For 9 films that contain sulfur, the following table gives the electron affinity, band gap and ionisation energy. All values were calculated with PBEsol, using Quantum ESPRESSO.

<table>
<tr><th>crystal</th><th>crystal structure</th><th>film</th><th>electron affinity (eV)</th><th>band gap (eV)</th><th>ionisation energy (eV)</th></tr>
<tr><td>AlAuS3(010)</td><td>Cc</td><td>16.9 Å</td><td>5.6</td><td>0.4</td><td>6.037</td></tr>
<tr><td>MgZnHgS3(11-20)</td><td>P3m1</td><td>6.0 Å</td><td>4.0</td><td>1.9</td><td>5.925</td></tr>
<tr><td>Li2In2TeS3(11-20)</td><td>–</td><td>8 Å, Te at the surface</td><td>4.0</td><td>1.9</td><td>5.842</td></tr>
<tr><td>Ge4SnTe2S3(11-20)</td><td>R3m</td><td>4.0 Å</td><td>3.9</td><td>1.0</td><td>4.925</td></tr>
<tr><td>Pb5TeS4(110)</td><td>I4/m</td><td>20.1 Å</td><td>3.7</td><td>0.6</td><td>4.282</td></tr>
<tr><td>Al2CS(11-20)</td><td>P3m1</td><td>8.6 Å</td><td>3.4</td><td>1.3</td><td>4.762</td></tr>
<tr><td>Zn4Te2SeS(11-20)</td><td>P3m1</td><td>6.1 Å</td><td>3.4</td><td>2.2</td><td>5.619</td></tr>
<tr><td>RbAuS(100)</td><td>Cmcm</td><td>16.5 Å</td><td>2.4</td><td>1.8</td><td>4.236</td></tr>
<tr><td>BaCa2S3(11-20)</td><td>P-3m1</td><td>8.3 Å</td><td>2.2</td><td>2.1</td><td>4.276</td></tr>
</table>

As a rule, though not always, the crystals whose electron affinity is larger are also those whose ionisation energy is higher. An exception is Pb5TeS4(110): its electron affinity is larger than that of Zn4Te2SeS(11-20) (3.7 eV against 3.4 eV), yet its ionisation energy is lower (4.282 eV against 5.619 eV). Looking down the column for electron affinity, we find the largest value for AlAuS3(010) (5.6 eV) and the smallest for BaCa2S3(11-20) (2.2 eV).